# Crystals of space group Ima2: calculated transverse speed of sound, longitudinal speed of sound and volume per atom

Here we give the transverse speed of sound, longitudinal speed of sound and volume per atom for 10 crystals of space group Ima2. These are calculated values, obtained with MACE-MPA-0 in MACE 0.3.16. The mean atomic mass column needs no calculation, since it is fixed by the formula of each crystal.

```
crystal     transverse speed of sound (km/s)  mean atomic mass (u)  longitudinal speed of sound (km/s)  volume per atom (Å³)
NbAg3Te3Se                              1.38                109.79                                2.50                 33.13
Cs2SiAsP                                1.27                 79.96                                2.85                 34.35
Hf2TeS3                                 1.87                 96.79                                3.22                 25.37
FeSiPb                                  1.88                 97.04                                3.77                 17.28
GaAlSb2                                 2.33                 85.06                                4.26                 29.85
In2AsP                                  2.21                 83.88                                4.33                 28.09
CoPtB                                   1.93                 88.27                                4.84                 10.57
ZrTaSi                                  3.06                100.09                                5.45                 17.74
TaNbSi                                  3.22                100.65                                6.13                 16.23
FeNiB                                   3.91                 41.78                                7.12                  8.92
```

NbAg3Te3Se and FeNiB mark the lower and upper limits of the longitudinal speed of sound, with 2.50 km/s and 7.12 km/s respectively. Sorting the table by transverse speed of sound shows the longitudinal speed of sound mostly increasing along with it. The trend has exceptions. GaAlSb2 has a higher transverse speed of sound than CoPtB (2.33 km/s against 1.93 km/s), yet its longitudinal speed of sound, 4.26 km/s, is lower than that of CoPtB, 4.84 km/s.